**Ionisation energy and electron affinity of sheets that contain selenium**

The table lists ionisation energy and electron affinity for 7 sheets that contain selenium, all calculated with PBE+D3(BJ) in GPAW. The crystal structures were relaxed beforehand with another method, PBE.

```
crystal	ionisation energy (eV)	electron affinity (eV)
GeSnSe2S2	5.8	5.38
Sn3TeSe3S2	5.4	5.30
BiSbSe3	5.4	4.82
AlInCdSe4	5.0	4.56
Ga3TeSe2	5.6	3.88
In2TeSe	5.2	3.82
Ga3SeS2	5.9	3.78
```

Ga3SeS2 shows the highest ionisation energy here (5.9 eV), AlInCdSe4 the lowest (5.0 eV). In this table the ionisation energy and the electron affinity show no clear relation. On average, the ionisation energy is 5.7 eV for the 3 crystals that contain sulfur and 5.3 eV for the others.